### Calculated values: density, bulk modulus and Debye temperature of crystals that contain ruthenium

Listed here are the density, bulk modulus and Debye temperature of 11 crystals that contain ruthenium. Each value was computed with r2SCAN in the unnamed code.

\begin{tabular}{lrrrr}
\hline
crystal & structure & density (g/cm³) & bulk modulus (GPa) & elastic Debye temperature (K) \\
\hline
FeRuTe4 & P2/m & 8.32 & 104.58 & 355 \\
RuTe2 & Pa-3 & 8.85 & 119.82 & 363 \\
RuSn2 & I4/mcm & 9.57 & 133.06 & 329 \\
ZrPtRuSi2 & I-4m2 & 9.47 & 206.72 & 437 \\
Al2RhRu & P4/mmm & 8.11 & 217.78 & 549 \\
ThLaRu6B4 & P6/mmm & 10.44 & 231.50 & 440 \\
AlRu2Mo & Heusler & 9.61 & 262.04 & 442 \\
RuSi & CsCl type & 8.68 & 282.93 & 531 \\
Ir3RuO8 & Immm & 10.56 & 296.17 & 489 \\
VRu3 & Cu3Au type & 10.93 & 299.53 & 510 \\
RhRu & P4/mmm & 12.45 & 311.09 & 547 \\
\hline
\end{tabular}

The density and the bulk modulus tend to go together. A higher density usually comes with a higher bulk modulus. An exception is RuTe2. It has a higher density than Al2RhRu (8.85 g/cm³ and 8.11 g/cm³), yet a lower bulk modulus (119.82 GPa and 217.78 GPa).